Results for crystals that contain selenium: band gaps

We calculated the band gaps of 6 crystals that contain selenium with GLLB-SC, using GPAW, and collect the values below. Structures used here come from earlier relaxations with r2SCAN. Mean atomic masses are taken from the formulas and do not depend on the calculations.

```
crystal            band gap (eV)  mean atomic mass (u)
Ba2GeTeSe2S (Pm)           2.359                    95
MgCd2Se2S (P2_1)           2.883                    73
Zn3CdTeSe3 (R3m)           1.592                    84
Be3Cd3SeS5 (P3m1)          3.031                    50
Pb4Te2SeS (C2/m)           1.279                   149
MgSiSe3 (R-3)              1.772                    58
```

The band gap spans from 1.279 eV for Pb4Te2SeS to 3.031 eV for Be3Cd3SeS5. The table shows a tendency for the mean atomic mass to drop as the band gap rises. Compare Ba2GeTeSe2S and Zn3CdTeSe3: the band gap is 2.359 eV for Ba2GeTeSe2S and 1.592 eV for Zn3CdTeSe3, while the mean atomic mass is 95 u and 84 u. Against the tendency, the mean atomic mass of Ba2GeTeSe2S is higher. The mean band gap is 1.743 eV for the 3 crystals that contain tellurium and 2.562 eV for the remaining ones.